The table lists 20 crystals of space group R-3m. For each, the elastic constant C33, elastic constant C12 and transverse speed of sound come from PET-OMat-S calculations run in UPET.

```
crystal,C33 (GPa),C12 (GPa),transverse speed of sound (km/s)
Ac4CuHgGe2,71,40.30,1.34
CoNiTe2,93,60.48,1.49
Ta2SiC,299,141.52,1.64
CdPbSe2,82,42.04,1.71
NiAuS2,302,48.63,1.89
NbMoSi2,143,102.87,2.53
CoCu3,265,119.20,2.56
Al4CuRu,163,82.28,2.61
Al2Co2Ag,252,106.45,2.68
ZnFe6Si,306,50.29,2.70
AlFeAu2O4,390,65.99,2.82
Al4Ni2AgRu,226,112.51,2.93
Hf5SiN8,329,138.14,3.02
CoNi4Si10,219,115.69,3.04
Hf3RuN4,422,164.52,3.42
ZrTaC2,474,133.07,4.26
Zr4VN5,384,145.17,4.27
Ti2CrWC4,429,147.62,4.45
VMoC2,503,152.61,5.01
TiCrC2,438,116.36,5.48
```

The transverse speed of sound ranges from 1.34 km/s for Ac4CuHgGe2 to 5.48 km/s for TiCrC2. Crystals with a higher transverse speed of sound mostly have a higher elastic constant C33 as well, though not without exceptions. Not every pair follows the tendency. Al4CuRu has a higher transverse speed of sound than Ta2SiC (2.61 km/s against 1.64 km/s), yet its elastic constant C33 of 163 GPa is lower than the 299 GPa of Ta2SiC. Split the table by whether the crystals contain carbon: the 5 that do average 4.17 km/s in transverse speed of sound, the others 2.60 km/s.